Listed below are the net spin moment per atom outside the frozen 4f shells, volume per atom and formation energy of 18 crystals that contain samarium, as calculated with PBE in VASP.

```
crystal,structure,"net moment per atom, without frozen 4f (μB)",volume per atom (Å³),formation energy (eV/atom)
Sm5Al4Co2,Pbam,0.00,22.5,-0.331
Sm2V12AlSi11,P-6m2,0.00,15.0,-0.448
SmCr2GeC,Cmcm,0.00,14.9,-0.262
Sm6Co2Sn,Immm,0.00,26.8,-0.270
Sm4Ni9Si3Ge2,R-3m,0.00,15.3,-0.576
Sm2TlCo12Sn11,P-6m2,0.00,16.9,-0.098
Sm3Mn4Si4,Immm,0.00,17.8,-0.447
Sm2Fe12P7,P-6,0.04,12.2,-0.699
SmCo2Sn4,Cmcm,0.07,20.8,-0.316
SmMn4Ge2,Pnnm,0.20,15.5,-0.271
Sm2Mn13Ni4C2,C2/m,0.27,12.7,-0.064
Sm2Co7B3,P6/mmm,0.31,11.9,-0.345
SmTmNi17,R3m,0.37,12.5,-0.191
SmFe6Ge6,Cmcm,0.89,14.4,-0.260
Sm2Fe8Co13B6,Fm-3m,1.09,10.8,-0.124
SmV2Fe10,Immm,1.28,13.0,-0.050
Sm2Al2Fe15,R-3m,1.47,13.5,-0.061
SmTiFe11,Imm2,1.63,13.2,-0.054
```

The volume per atom is largest for Sm6Co2Sn (26.8 Å³) and smallest for Sm2Fe8Co13B6 (10.8 Å³). In most cases, the crystal with the larger net spin moment per atom outside the frozen 4f shells has the smaller volume per atom. An exception: SmFe6Ge6 has a net spin moment per atom outside the frozen 4f shells of 0.89 μB and Sm2Fe12P7 one of 0.04 μB, so the net spin moment per atom outside the frozen 4f shells of SmFe6Ge6 is larger. Even so, the volume per atom of SmFe6Ge6 (14.4 Å³) is larger than that of Sm2Fe12P7 (12.2 Å³).